## Films that contain indium: calculated surface energy and mean nearest-neighbour distance

For 11 films that contain indium, the following table gives the surface energy and mean nearest-neighbour distance. These values come from calculations with PET-OMat-S+D3(BJ), carried out in UPET 0.3.1.

| crystal | crystal structure | film | surface energy (J/m²) | mean nearest-neighbour distance (Å) |
|---|---|---|---|---|
| In2AsP(110) | I-42d | 4.3 Å | 0.6 | 2.5452 |
| In4Se3(110) | Pnnm | 9.3 Å | 0.5 | 2.7414 |
| AlGaIn3As5(010) | Cm | 8.4 Å | 0.7 | 2.5171 |
| AlInAsP(010) | Pm | 10.2 Å | 0.8 | 2.4325 |
| AlGaInN3(11-20) | P3m1 | 4.6 Å | 2.3 | 2.0615 |
| Al3InAs4(010) | Cm | 10.2 Å | 0.9 | 2.4657 |
| GaInAg2Se4(100) | I-4 | 9.0 Å | 0.7 | 2.4611 |
| In3SbP2(11-20) | P3m1 | 6.6 Å | 0.6 | 2.6034 |
| Al2InP3(11-20) | P3m1 | 6.0 Å | 1.0 | 2.3705 |
| GaInAsP(010) | Cm | 10.3 Å | 0.7 | 2.4409 |
| GaInSb2(11-20) | P3m1 | 6.8 Å | 0.5 | 2.7114 |

A general trend links the two properties, in that a larger mean nearest-neighbour distance usually comes with a lower surface energy. Al3InAs4(010) and GaInAsP(010) run against this tendency. Al3InAs4(010) has the larger mean nearest-neighbour distance (2.4657 Å against 2.4409 Å), while its surface energy of 0.9 J/m² is higher than the 0.7 J/m² of GaInAsP(010). Of all the crystals in the table, In4Se3(110) has the largest mean nearest-neighbour distance, at 2.7414 Å, whereas AlGaInN3(11-20) has the smallest mean nearest-neighbour distance, at 2.0615 Å.